This table gives the outward shift of the neighbours and maximum atomic spin moment of 14 chlorine vacancies in crystals that contain chlorine as calculated with PBEsol in the unnamed code.

\begin{tabular}{lrrrr}
\hline
crystal & crystal structure & defect & mean outward shift of neighbours (Å) & max. spin moment of an atom (μB) \\
\hline
K3I2Cl & C2/m & Cl vacancy, +2.4\% biaxial strain in the (11-20) plane, cell of 23 atoms & 0.1 & 0.02 \\
La5Pb3Cl & P6\_3/mcm & Cl vacancy, cell of 35 atoms & -0.1 & 0.06 \\
CaCl2O4 & – & Cl vacancy, sheet, cell of 27 atoms & -0.4 & 0.32 \\
Na6BrCl5 & C2/m & Cl vacancy (site 1 of 3), cell of 35 atoms & 0.0 & 0.02 \\
ThCs2Cl6 & P-3m1 & Cl vacancy, cell of 26 atoms & 0.1 & 0.25 \\
PbCl2 & Pnma & Cl vacancy (3-fold site), cell of 23 atoms & -0.1 & 0.17 \\
K2PtCl4 & P4/mmm & Cl vacancy, cell of 27 atoms & 0.0 & 0.42 \\
ThCl4 & I4\_1/amd & Cl vacancy, cell of 29 atoms & -0.3 & 0.20 \\
K4BrCl3 & R-3m & Cl vacancy (site 2 of 2), +1\% biaxial strain in the (0001) plane, cell of 31 atoms & 0.0 & 0.02 \\
Na6MnCl8 & Fm-3m & Cl vacancy (6-fold site), cell of 29 atoms & 0.0 & 4.29 \\
Rb3Cr2Cl9 & P6\_3/mmc & Cl vacancy (5-fold site), cell of 27 atoms & 0.1 & 3.15 \\
KClO3 & R3m & Cl vacancy, cell of 44 atoms & -0.4 & 0.27 \\
LaCl3 & P6\_3/m & Cl vacancy, cell of 23 atoms & 0.1 & 0.12 \\
Cs2PtCl3F3 & Fmm2 & Cl vacancy (site 2 of 2), cell of 35 atoms & -0.1 & 0.38 \\
\hline
\end{tabular}

The maximum atomic spin moment and the outward shift of the neighbours show no clear relation in this table.